Computed mean nearest-neighbour distance, work function and surface energy of selected films with (111) faces

This table collects calculated mean nearest-neighbour distance, work function and surface energy for 17 films with (111) faces, obtained with PBE in the unnamed plane-wave code.

| crystal | crystal structure | film | mean nearest-neighbour distance (Å) | work function (eV) | surface energy (J/m²) |
|---|---|---|---|---|---|
| La3In(111) | Cu3Au type | 11.7 Å | 3.428 | 3.05 | 0.742 |
| YPb3(111) | Cu3Au type | 8.5 Å | 3.325 | 3.74 | 0.370 |
| Ta(111) | bcc | 22.0 Å | 2.806 | 3.84 | 2.743 |
| LiAl3(111) | Cu3Au type | 20.9 Å | 2.826 | 3.95 | 0.807 |
| In(111) | bcc | 5.5 Å | 3.192 | 4.08 | 0.318 |
| W(111) | bcc | 15.6 Å | 2.658 | 4.20 | 3.534 |
| Ti3Au(111) | Cu3Au type | 11.6 Å | 2.852 | 4.23 | 1.785 |
| InAg3(111) | Cu3Au type | 14.7 Å | 2.971 | 4.37 | 0.585 |
| Ag(111) | fcc | 12.0 Å | 2.916 | 4.43 | 0.742 |
| Fe3Ge(111) | Cu3Au type | 4.2 Å | 2.471 | 4.66 | 1.564 |
| Cs2MoCl6(111) | Fm-3m | 6.1 Å | 2.673 | 4.98 | 0.059 |
| Co(111) | fcc | 8.1 Å | 2.428 | 4.98 | 2.072 |
| Cu3Pt(111) | Cu3Au type | 10.8 Å | 2.611 | 5.03 | 1.400 |
| MnPt3(111) | Cu3Au type | 11.3 Å | 2.745 | 5.17 | 1.642 |
| CoSi2(111) | fluorite | 9.3 Å | 2.306 | 5.17 | 1.499 |
| Ni3Pt(111) | Cu3Au type | 4.2 Å | 2.513 | 5.18 | 1.764 |
| TaIr3(111) | Cu3Au type | 9.1 Å | 2.666 | 5.24 | 2.650 |

The mean nearest-neighbour distance of La3In(111), 3.428 Å, is the largest value in the table, and that of CoSi2(111), 2.306 Å, is the smallest. As a tendency, the mean nearest-neighbour distance decreases as the work function increases, so crystals with a larger work function mostly show a smaller mean nearest-neighbour distance. An exception is TaIr3(111), whose work function of 5.24 eV is larger than that of Co(111) (4.98 eV), while its mean nearest-neighbour distance, 2.666 Å, is larger than that of Co(111), 2.428 Å. MnPt3(111) and Fe3Ge(111) form another exception: MnPt3(111) has the larger work function (5.17 eV against 4.66 eV), but its mean nearest-neighbour distance of 2.745 Å is larger than the 2.471 Å of Fe3Ge(111).